**Calculated band gaps of crystals that contain lead**

Here we look at 10 crystals that contain lead. Their band gaps, as listed below, are results of calculations with evGW0@r2SCAN, performed in VASP 6.6.1. These calculations start from crystal structures that had been relaxed with HSE06. Only the mean atomic mass is not a calculated quantity here, as it follows from the formula.

```
crystal,structure,band gap (eV),mean atomic mass (u)
CaSn2PbO6,P4/mmm,3.652,58.1
PbTe,rock salt,1.224,167.4
GePbTe2,Pm,0.671,133.8
GePb3Te4,R3m,0.847,150.6
ZrSnPb2O6,P4/mmm,2.924,72.0
Ge3PbTe4,R3m,0.879,116.9
BaSnPbO4,Cmc2_1,4.080,75.3
Ca2PbO4,I4/mmm,2.859,50.2
BaTi2PbO6,Pmm2,4.423,53.6
Ba2CaTi4PbO12,Fmm2,4.483,45.3
```

Of the crystals in the table, Ba2CaTi4PbO12 has the largest band gap, 4.483 eV, and GePbTe2 has the smallest, 0.671 eV. The table suggests an inverse connection between band gap and mean atomic mass. Crystals with a larger band gap usually show a lower mean atomic mass. The tendency does not hold for every pair. Compare BaSnPbO4 and Ca2PbO4: BaSnPbO4 has the larger band gap (4.080 eV against 2.859 eV), while its mean atomic mass is higher (75.3 u against 50.2 u). PbTe and GePbTe2 likewise do not follow the pattern. Of the two, PbTe has the larger band gap (1.224 eV, compared with 0.671 eV for GePbTe2). Its mean atomic mass, however, is higher, with 167.4 u for PbTe and 133.8 u for GePbTe2. The 4 crystals that contain tellurium have a mean band gap of 0.905 eV, while the others have a mean of 3.737 eV.